For 14 point defects in crystals that contain antimony, the distance to the site's neighbours, density of states near the Fermi level and change in volume per atom are given in the following table. The values were obtained from calculations with PBEsol in VASP 6.6.1.

| crystal | crystal structure | defect | mean distance to neighbours (Å) | DOS within 0.4 eV of the Fermi level (states/eV per atom) | change in volume (%) |
|---|---|---|---|---|---|
| Cu3SbS4 | I-42m | Pd-doped, cell of 32 atoms | 2.332 | 0.40 | 0.9 |
| Ga2SbAs | R3m | 6.25% Si | 2.519 | 0.11 | 0.3 |
| AlInSbP | R3m | 25% Ge | 2.546 | 0.14 | -3.5 |
| NiSb | NiAs type | 12.5% Fe | 2.558 | 0.58 | -0.6 |
| Al2GaBSb4 | P3m1 | Zn-doped, cell of 32 atoms | 2.561 | 0.11 | -0.9 |
| MnNiSb | half-Heusler | Pt-doped, cell of 24 atoms | 2.623 | 0.30 | 2.3 |
| CdSnSb2 | R3m | Ga-doped, cell of 28 atoms | 2.657 | 0.22 | -1.0 |
| Na2Zn2SbAs | P4mm | 12.5% Li | 2.673 | 0.14 | -0.5 |
| AuSb2 | Pa-3 | 12.5% Sn | 2.789 | 0.40 | -0.5 |
| GeSb2Te4 | R-3m | Li-doped, cell of 28 atoms | 2.893 | 0.42 | -0.8 |
| InAu2Sb | Pmmn | 12.5% Pb | 2.954 | 0.38 | 0.9 |
| GaBSb2 | P3m1 | 25% Pb | 3.000 | 0.23 | -0.5 |
| Ag3Sb | Pmm2 | 4.17% Zn, −0.5% biaxial strain in the (001) plane | 3.005 | 0.28 | -0.1 |
| In2Au2SnSb | Pmm2 | Ag-doped, cell of 24 atoms | 3.100 | 0.39 | -1.4 |

If the distance to the site's neighbours and the density of states near the Fermi level of the crystals are compared, no clear pattern is found. If AlInSbP with 25% Ge is compared with NiSb with 12.5% Fe, almost equal values of distance to the site's neighbours are found, 2.546 Å and 2.558 Å. The density of states near the Fermi level is clearly different, though: 0.14 states/eV per atom and 0.58 states/eV per atom.